Calculations with PET-OMat-S in UPET 0.3.1 give the density, mean nearest-neighbour distance, lattice parameter c and lattice parameter b of 6 crystals of space group Cmm2 that contain arsenic, collected in the table below.

| crystal | density (g/cm³) | mean nearest-neighbour distance (Å) | c (Å) | b (Å) |
|---|---|---|---|---|
| NaSc3HgSb2As2 | 4.55 | 2.750 | 6.488 | 9.4278 |
| Y3ZnTlAs2P2 | 4.36 | 2.667 | 6.568 | 9.4727 |
| Al2In2Sb3As | 4.78 | 2.650 | 6.314 | 8.9420 |
| Al2Ga2SbAs3 | 4.44 | 2.523 | 5.858 | 8.3105 |
| Cu2AuAsSe2S2 | 5.93 | 2.357 | 5.525 | 7.9910 |
| Cu3AsSe2S2 | 4.97 | 2.322 | 5.490 | 7.7306 |

Looking at mean nearest-neighbour distance alone, NaSc3HgSb2As2 leads with 2.750 Å, and Cu3AsSe2S2 trails with 2.322 Å. Where the lattice parameter c is larger, the mean nearest-neighbour distance is mostly larger too. Not every pair fits. With a lattice parameter c of 6.568 Å, Y3ZnTlAs2P2 is ahead of NaSc3HgSb2As2 at 6.488 Å, but its mean nearest-neighbour distance of 2.667 Å is smaller than the 2.750 Å of NaSc3HgSb2As2. Not every crystal listed here is guaranteed to be makeable. Calculations of this kind cannot settle that, and some exist only on paper.